## Films with (001) faces that contain nickel: maximum atomic spin moment, density of states near the Fermi level and work function

The rows hold 6 films with (001) faces that contain nickel. Their maximum atomic spin moment, density of states near the Fermi level and work function are calculated values, obtained with r2SCAN in the unnamed plane-wave code. PBE was used for the relaxation that preceded these calculations.

| crystal | crystal structure | film | max. spin moment of an atom (μB) | DOS within 0.2 eV of the Fermi level (states/eV per atom) | work function (eV) |
|---|---|---|---|---|---|
| Ni3Pt(001) | C2/m | 8.5 Å | 1.0 | 0.959 | 4.94 |
| Fe2Ni(001) | I4/mmm | 5.5 Å | 3.1 | 0.869 | 4.69 |
| Fe5Ni7Cu2(001) | – | 9 Å, Cu at the surface | 3.1 | 0.789 | 4.45 |
| Fe5Ni7Ru2(001) | – | 9 Å, Ru at the surface | 3.1 | 0.898 | 4.33 |
| FeNi(001) | – | 9 Å, Fe at the surface | 3.2 | 0.801 | 4.12 |
| Mn2Fe5Ni7(001) | – | 9 Å, Mn at the surface | 4.0 | 0.816 | 3.91 |

The work function ranges from 3.91 eV for Mn2Fe5Ni7(001) to 4.94 eV for Ni3Pt(001). Maximum atomic spin moment and work function run in opposite directions, as a rule. A larger maximum atomic spin moment mostly comes with a smaller work function.